Using VASP at the TPSS level, we computed the band gap, mean nearest-neighbour distance and density of 9 crystals with the rock-salt structure that contain oxygen. The table collects these results.

```
crystal  band gap (eV)  mean nearest-neighbour distance (Å)  density (g/cm³)
CaO                3.8                                 2.41             3.33
MgO                4.7                                 2.11             3.54
SrO                3.4                                 2.59             4.95
BaO                2.1                                 2.77             5.98
FeO                0.0                                 2.14             6.08
ZnO                0.8                                 2.15             6.82
LaO                0.0                                 2.57             7.59
CdO                0.0                                 2.37             8.00
PrO                0.0                                 2.50             8.32
```

Sorting the crystals by mean nearest-neighbour distance does not bring any order into the density. In the series MgO 2.11 Å, CaO 2.41 Å, SrO 2.59 Å, BaO 2.77 Å, one element moves down its group of the periodic table, and the mean nearest-neighbour distance rises at each step.